The table below lists the mean nearest-neighbour distance, density and effective electron mass of 13 crystals of space group Cm, calculated with PBEsol in VASP. The mean atomic mass in the table is not a result of the calculations. It follows directly from the formula.

| crystal | mean nearest-neighbour distance (Å) | density (g/cm³) | mean atomic mass (u) | electron mass (mₑ) |
|---|---|---|---|---|
| Al2Ga3Sb3As2 | 2.52 | 4.92 | 78 | 0.040 |
| AlCdAgTe3 | 2.67 | 5.56 | 105 | 0.079 |
| Zn5Te4Se | 2.56 | 5.68 | 92 | 0.084 |
| Zn10TeSe8S | 2.42 | 5.31 | 72 | 0.096 |
| Zn6Se5S | 2.40 | 5.18 | 68 | 0.108 |
| Al6SbAs5 | 2.47 | 3.81 | 55 | 0.141 |
| YGa4InN6 | 1.99 | 6.10 | 47 | 0.143 |
| Al2Ga2InN5 | 1.93 | 5.36 | 38 | 0.197 |
| Sc2GaIn2N5 | 2.20 | 6.67 | 46 | 0.200 |
| Ga3AlN4 | 1.92 | 5.45 | 37 | 0.207 |
| Lu3AlO6 | 2.01 | 8.13 | 65 | 0.402 |
| Sc3AlInN5 | 2.16 | 5.26 | 35 | 0.494 |
| ZrHfInTlO6 | 2.03 | 5.78 | 68 | 0.766 |

On the whole, the mean nearest-neighbour distance tends to be smaller where the effective electron mass is larger. Sc3AlInN5 and Al2Ga2InN5 go against this. The effective electron mass of Sc3AlInN5 is larger (0.494 mₑ against 0.197 mₑ), but its mean nearest-neighbour distance is larger than that of Al2Ga2InN5 (2.16 Å against 1.93 Å).